## The density of states near the Fermi level, mean nearest-neighbour distance and density of crystals that contain molybdenum

Here we turn to 13 crystals that contain molybdenum. Their density of states near the Fermi level, mean nearest-neighbour distance and density, as calculated with PBEsol in GPAW, are listed in the table that follows. The mean atomic mass in the table is not a result of the calculations but follows directly from the formula.

| crystal | structure | mean atomic mass (u) | DOS within 0.2 eV of the Fermi level (states/eV per atom) | mean nearest-neighbour distance (Å) | density (g/cm³) |
|---|---|---|---|---|---|
| TaNbW2Mo4 | R-3m | 128 | 0.452 | 2.7381 | 13.4 |
| TaMoN | P4/nmm | 97 | 0.251 | 2.1658 | 13.3 |
| W2Mo5 | C2/m | 121 | 0.572 | 2.7126 | 13.0 |
| TaMo2B6 | P6/mmm | 49 | 0.486 | 1.9750 | 9.2 |
| TiMo3 | Pm-3n | 84 | 0.934 | 2.5675 | 9.0 |
| AlMo3 | Immm | 79 | 0.746 | 2.6406 | 8.7 |
| NiPtMo2Si4 | Pm | 70 | 0.323 | 2.3314 | 8.3 |
| La2VMoN4 | P-6m2 | 60 | 0.369 | 2.2135 | 8.2 |
| Cr3Mo3Si2 | R32 | 63 | 0.643 | 2.3989 | 8.1 |
| AlNiCuMo | P4mm | 61 | 0.517 | 2.5132 | 8.1 |
| TiMoH | Amm2 | 48 | 0.668 | 1.9135 | 7.1 |
| Co2NiMo2Si4 | P3m1 | 53 | 0.498 | 2.3188 | 6.6 |
| VMoB4 | Pmmm | 32 | 0.434 | 1.9265 | 6.4 |

We can see a general tendency here: where the density is higher, the mean atomic mass is mostly higher as well. TaMo2B6 is one case that doesn't fit. Its density of 9.2 g/cm³ is higher than the 8.1 g/cm³ of Cr3Mo3Si2. Its mean atomic mass of 49 u is lower than the 63 u of Cr3Mo3Si2. The lower density of Cr3Mo3Si2 compared with TaMo2B6 comes entirely from the room its atoms occupy, a volume per atom of 12.8 Å³ against 8.8 Å³. This more than offsets the heavier atoms of Cr3Mo3Si2, as density is mean atomic mass over volume per atom. The 3 crystals that contain tantalum have a mean density of 12.0 g/cm³, while the remaining ones average 8.3 g/cm³.